The band gap, mean nearest-neighbour distance and electron affinity of films that contain oxygen

In this example, the unnamed code and r2SCAN were used to calculate the band gap, mean nearest-neighbour distance and electron affinity for 8 films that contain oxygen, and the results are collected in the table below.

```
crystal        crystal structure    film  band gap (eV)  mean nearest-neighbour distance (Å)  electron affinity (eV)
Cs2O(11-20)                 R-3m  10.3 Å            1.1                                 2.70                   1.059
CaSnO3(11-20)                R-3  11.0 Å            2.9                                 2.08                   3.628
MgTaNbO6(100)            P-42_1m   9.5 Å            3.3                                 1.91                   4.996
LaAgSO(100)               P4/nmm   4.1 Å            1.7                                 2.38                   3.187
Ba2YNbO6(110)              Fm-3m   6.0 Å            2.8                                 2.11                   2.430
SiGeN2O(100)                P2_1   9.5 Å            3.5                                 1.67                   3.481
BSbO4(110)              I4_1/amd   8.9 Å            2.2                                 1.59                   6.322
HfO2(100)               P4_2/nmc   7.1 Å            4.3                                 2.01                   1.794
```

Next, compare electron affinity and mean nearest-neighbour distance. In this table, a larger electron affinity usually goes along with a smaller mean nearest-neighbour distance. Looking closely, LaAgSO(100) and HfO2(100) do not fit the pattern. The electron affinity is 3.187 eV for LaAgSO(100) and 1.794 eV for HfO2(100), while the mean nearest-neighbour distance is 2.38 Å for LaAgSO(100) and 2.01 Å for HfO2(100), so the mean nearest-neighbour distance of LaAgSO(100) is larger. The largest electron affinity belongs to BSbO4(110), at 6.322 eV. At the other end sits Cs2O(11-20), whose electron affinity of 1.059 eV is the smallest in the table.